The table lists maximum zone-centre phonon frequency without LO shift, mean nearest-neighbour distance and formation energy for 7 crystals that contain germanium, all calculated at the PET-MAD-S 1.6 level with UPET 0.3.1. Calculations of this kind do not show whether all of these crystals can be made. Some exist only on paper.

| crystal | structure | max. phonon at Γ, no LO shift (cm⁻¹) | mean nearest-neighbour distance (Å) | formation energy (eV/atom) |
|---|---|---|---|---|
| SrAlGeH | P3m1 | 1276.7 | 2.12 | −0.60 |
| Hf3Si2GeN8 | Pm | 981.2 | 1.85 | −1.19 |
| Hf5GeN8 | Pm | 864.7 | 2.00 | −1.45 |
| Ge4C | Imma | 636.2 | 2.26 | 0.65 |
| Ge3C | P-4m2 | 564.1 | 2.16 | 0.52 |
| WMoSi2Ge2 | C2/m | 372.4 | 2.62 | −0.15 |
| Ge3Sn2Te5 | C2/m | 124.5 | 2.99 | −0.10 |

Sorting by formation energy puts the crystals roughly, but not strictly, in order of rising mean nearest-neighbour distance. Compare Ge4C with Ge3Sn2Te5. The formation energy of Ge4C is 0.65 eV/atom, that of Ge3Sn2Te5 −0.10 eV/atom, and yet the mean nearest-neighbour distance of Ge4C (2.26 Å) is smaller than that of Ge3Sn2Te5 (2.99 Å). The formation energy ranges from −1.45 eV/atom for Hf5GeN8 to 0.65 eV/atom for Ge4C.